Here we look at 12 crystals of three elements. For each one, the longitudinal speed of sound, density and bulk modulus were computed with LDA, using SIESTA, and the results are collected in the table.

```
crystal         structure  longitudinal speed of sound (km/s)  density (g/cm³)  bulk modulus (GPa)
AgInTe2             I-42d                                 3.4             6.18                52.5
InAgSe2             I-42d                                 3.7             5.85                63.7
Cu4ICl3             P-43m                                 3.9             5.07                62.8
ZnSnAs2             I-42d                                 4.4             5.65                63.7
BaPbO3               Imma                                 4.4             8.35               118.8
ZnNiPt2              C2/m                                 4.8            16.20               257.0
Cd4SO3              Pm-3m                                 5.2             7.86               143.7
LiTaO3                R3c                                 5.9             7.69               140.2
BaMoO3   cubic perovskite                                 7.1             7.35               217.1
LiCo2Si           Heusler                                 7.6             6.61               205.0
LiNbO3             P4/mbm                                 8.3             4.46               165.9
Sc3InN4             Pm-3m                                 8.6             5.60               217.3
```

Scanning the bulk modulus column, you will find the largest value for ZnNiPt2, at 257.0 GPa, and the smallest for AgInTe2, at 52.5 GPa. There is a tendency here, though not a strict law. A higher bulk modulus generally goes with a higher longitudinal speed of sound. Not every pair follows this rule. ZnNiPt2 has a higher bulk modulus than LiNbO3 (257.0 GPa against 165.9 GPa), yet its longitudinal speed of sound is lower: 4.8 km/s against 8.3 km/s.